Below are 11 crystals of four elements with their Debye temperature, mean nearest-neighbour distance and elastic constant C44, as calculated in VASP with r2SCAN.

| crystal | structure | elastic Debye temperature (K) | mean nearest-neighbour distance (Å) | C44 (GPa) |
|---|---|---|---|---|
| Mg2CdTe2Se | P3m1 | 196 | 2.70 | 12.9 |
| GaHgSbTe | R3m | 190 | 2.68 | 20.5 |
| In4GeBi2Te | I-42m | 173 | 2.75 | 23.8 |
| Cu2HgSiSe4 | I-42m | 240 | 2.38 | 34.6 |
| Ga2CdSnAs4 | I-42m | 282 | 2.52 | 44.4 |
| Al3CuAs2Se2 | P-4m2 | 352 | 2.43 | 47.9 |
| GaBiSeO6 | P312 | 468 | 1.89 | 78.2 |
| KLaSn2O6 | P4/mmm | 540 | 2.19 | 85.0 |
| ThLaRu6B4 | P6/mmm | 440 | 2.35 | 90.8 |
| KLaTi2O6 | P4/mmm | 673 | 2.10 | 106.3 |
| TiAlFeCo | F-43m | 683 | 2.50 | 148.1 |

TiAlFeCo comes out with the highest elastic constant C44, at 148.1 GPa, while Mg2CdTe2Se has the lowest elastic constant C44, at 12.9 GPa. On the whole, the elastic constant C44 and the Debye temperature go up together: a higher elastic constant C44 tends to come with a higher Debye temperature. In4GeBi2Te and Mg2CdTe2Se do not follow this. The elastic constant C44 of In4GeBi2Te is higher (23.8 GPa versus 12.9 GPa), but its Debye temperature of 173 K is lower than the 196 K of Mg2CdTe2Se. If we split the table, the 3 crystals that contain tellurium average 19.1 GPa in elastic constant C44, and the remaining ones 79.4 GPa.